In this section I turn to 12 crystals of space group P6_3mc. Their elastic constant C13, Debye temperature and maximum zone-centre phonon frequency without LO shift, as listed below, come from calculations with PET-OMat-S that I carried out in UPET 0.3.1.

| crystal | C13 (GPa) | elastic Debye temperature (K) | max. phonon at Γ, no LO shift (cm⁻¹) |
|---|---|---|---|
| Ga2InSb3 | 18.14 | 214.40 | 203.4 |
| BaSrMg4 | 13.68 | 183.44 | 211.6 |
| LiCdSb | 7.76 | 186.65 | 218.7 |
| ZrNiGe | 87.78 | 427.67 | 251.3 |
| TaNiGe | 113.67 | 363.35 | 257.8 |
| AlGaInSb3 | 19.70 | 224.97 | 305.6 |
| SiSn | 21.40 | 307.43 | 336.2 |
| AlGaInAs3 | 27.21 | 293.30 | 349.9 |
| AlGaInP3 | 34.34 | 382.77 | 436.2 |
| HfCrAlC | 84.12 | 492.93 | 623.7 |
| ZrTaAlC | 86.03 | 459.74 | 630.5 |
| AlGaInN3 | 81.11 | 560.81 | 744.2 |

Of the crystals in the table, AlGaInN3 has the highest Debye temperature, 560.81 K, and BaSrMg4 the lowest, 183.44 K. A higher Debye temperature goes, in most cases, with a higher maximum zone-centre phonon frequency without LO shift. A counterexample: ZrNiGe (Debye temperature 427.67 K, maximum zone-centre phonon frequency without LO shift 251.3 cm⁻¹) and AlGaInAs3 (Debye temperature 293.30 K, maximum zone-centre phonon frequency without LO shift 349.9 cm⁻¹). The Debye temperature of ZrNiGe is higher, yet its maximum zone-centre phonon frequency without LO shift is lower. Among the crystals that contain antimony, of which there are 3, the Debye temperature averages 208.67 K, while among the rest it averages 385.72 K.